## Maximum shift of a host atom, defect formation energy and outward shift of the neighbours across point defects in crystals that contain gallium

I ran PET-OMat-S calculations in UPET on 8 point defects in crystals that contain gallium, and the table below collects their maximum shift of a host atom, defect formation energy and outward shift of the neighbours.

```
crystal     crystal structure                                                                        defect  max. shift of a host atom (Å)  defect formation energy (eV)  mean outward shift of neighbours (Å)
GaBO3                    R-3c                                                  Ga vacancy, cell of 39 atoms                          0.193                          9.27                                   0.2
Al2Ga3P4N                 R3m                              N-on-Al antisite (next to 4 P), cell of 30 atoms                          0.370                          4.11                                  -0.2
Ga2SbAs                 P-4m2                                                  Sb vacancy, cell of 31 atoms                          0.681                          2.23                                  -0.4
GaIn2As2P                P3m1                                            P-on-Ga antisite, cell of 24 atoms                          0.180                          1.82                                   0.0
GaMoAs                   Fmm2  Mo-on-As antisite, +0.8% biaxial strain in the (110) plane, cell of 27 atoms                          0.037                          1.73                                   0.0
Ga2InSb3                   Cm                                    Sb vacancy (site 3 of 6), cell of 23 atoms                          0.764                          1.73                                  -0.3
GaInAs2                   R3m                             As-on-In antisite (site 2 of 2), cell of 32 atoms                          0.048                          1.31                                   0.0
Al2GaIn3N6                 Cm                             Al-on-In antisite (site 1 of 2), cell of 36 atoms                          0.237                         -3.18                                  -0.2
```

The largest maximum shift of a host atom in the table belongs to the Sb vacancy in Ga2InSb3, at 0.764 Å, and the smallest to the Mo-on-As antisite in GaMoAs, at 0.037 Å. The maximum shift of a host atom and the outward shift of the neighbours tend to move in opposite directions in this table. I note an exception in the Ga vacancy in GaBO3 and the Mo-on-As antisite in GaMoAs. The maximum shift of a host atom is 0.193 Å for the Ga vacancy in GaBO3 and 0.037 Å for the Mo-on-As antisite in GaMoAs, and the outward shift of the neighbours is 0.2 Å and 0.0 Å, so the outward shift of the neighbours of the Ga vacancy in GaBO3 is larger.